For 16 crystals of space group Pnma, band gap and formation energy were calculated with PBEsol in GPAW 26.7.0. The table sums up what came out. Keep in mind that the mean atomic mass is taken from the formula rather than calculated.

```
crystal,mean atomic mass (u),band gap (eV),formation energy (eV/atom)
TiIrSi,89.4,0.000,-1.0266
Pd3B,82.5,0.000,-0.2824
NbPdSi,75.8,0.000,-0.7566
Ru2Si,76.7,0.000,-0.4137
SrInPb,136.5,0.000,-0.4606
Nb2C,65.9,0.000,-0.5835
Pd2Si,80.3,0.000,-0.7372
AuSn,157.8,0.000,-0.2077
BiSbTe3,142.7,0.269,-0.1201
BaSi2,64.5,0.637,-0.3870
K2Te3,92.2,0.654,-0.6814
CsI3,128.4,1.788,-1.0831
ZnSeO3,38.5,3.511,-1.0848
CsBaI3,130.2,3.611,-1.9157
PbSO3,57.5,3.724,-1.3425
ScAlO3,24.0,4.624,-3.3453
```

Sorting by band gap mostly sorts by formation energy in reverse: crystals with a larger band gap generally show a lower formation energy. Compare BaSi2 with TiIrSi: BaSi2 has the larger band gap, 0.637 eV against 0.000 eV, and still its formation energy is higher, -0.3870 eV/atom against -1.0266 eV/atom. Averaged over the 3 crystals that contain oxygen, the formation energy is -1.9242 eV/atom. The others average -0.6658 eV/atom.

Expect the PBEsol band gaps to sit somewhat below measured values, as they usually do.